# Point defects in crystals that contain nitrogen, calculated distance to the site's neighbours and change in volume per atom

The table below gives the distance to the site's neighbours and change in volume per atom of 8 point defects in crystals that contain nitrogen, which I calculated with PET-OMat-S in UPET 0.3.1.

| crystal | crystal structure | defect | mean distance to neighbours (Å) | change in volume (%) |
|---|---|---|---|---|
| ZrN | NiAs type | 5.56% Hf | 2.278 | -0.2 |
| B2PN | P-4m2 | 6.25% S | 1.920 | 0.0 |
| ZrNbCN | P3m1 | 25% O | 2.350 | 0.5 |
| Sc5GaN6 | C2/m | Zr-doped, cell of 36 atoms | 2.229 | 0.5 |
| Y2GaN3 | P3m1 | C-doped, cell of 24 atoms | 2.315 | 0.7 |
| SiGe5N8 | I-4 | Ga-doped, cell of 28 atoms | 1.930 | 0.9 |
| YAl2N3 | Cmc2_1 | 8.33% Zn | 2.050 | 1.1 |
| Al5GaN6 | P31m | 20% Cd | 2.247 | 8.2 |

I see no clear relation between change in volume per atom and distance to the site's neighbours in this table.